**Table of surface energy and band gap for films with (11-20) faces**

Here are 15 films with (11-20) faces with their surface energy and band gap, calculated with PBE using VASP 6.6.1.

```
crystal             crystal structure    film  surface energy (J/m²)  band gap (eV)
TaNbMo3(11-20)                    R3m   9.1 Å                    2.7           0.00
TiMoN2(11-20)                P6_3/mmc   4.3 Å                    2.4           0.00
ZrNbSiB(11-20)                    R3m   6.8 Å                    2.3           0.00
GeSiC2(11-20)                     R3m   9.5 Å                    1.8           0.00
AlGaIn2N4(11-20)                 P3m1   5.1 Å                    1.4           0.57
HgSnCO(11-20)                     R3m   7.2 Å                    0.9           0.66
Ag(11-20)                         hcp   7.3 Å                    0.8           0.00
Ag2O(11-20)                 CdI2 type  12.8 Å                    0.8           0.00
InAg3(11-20)                    P-6m2   7.7 Å                    0.5           0.00
In2AsP(11-20)                    P3m1   8.6 Å                    0.4           1.19
NaInF4(11-20)                    R-3m   5.8 Å                    0.2           4.45
Pb4TeSeS2(11-20)                  R3m   8.8 Å                    0.2           1.27
GaInSbP(11-20)                   P3m1   8.5 Å                    0.2           0.92
Zn3Cd2Te2S3(11-20)                R3m   4.2 Å                    0.1           2.35
ZnBeTeS(11-20)                    R3m   7.8 Å                   −0.1           1.97
```

Broadly speaking, a crystal with a higher surface energy has a smaller band gap, but the pattern is not strict. AlGaIn2N4(11-20) doesn't follow this. Its surface energy is higher than that of InAg3(11-20) (1.4 J/m² against 0.5 J/m²), yet its band gap, 0.57 eV, is larger than the 0.00 eV of InAg3(11-20).

In terms of surface energy, the range runs from −0.1 J/m² for ZnBeTeS(11-20) up to 2.7 J/m² for TaNbMo3(11-20). Averaged over the 3 crystals that contain sulfur, the surface energy comes to 0.1 J/m². For the rest it is 1.2 J/m².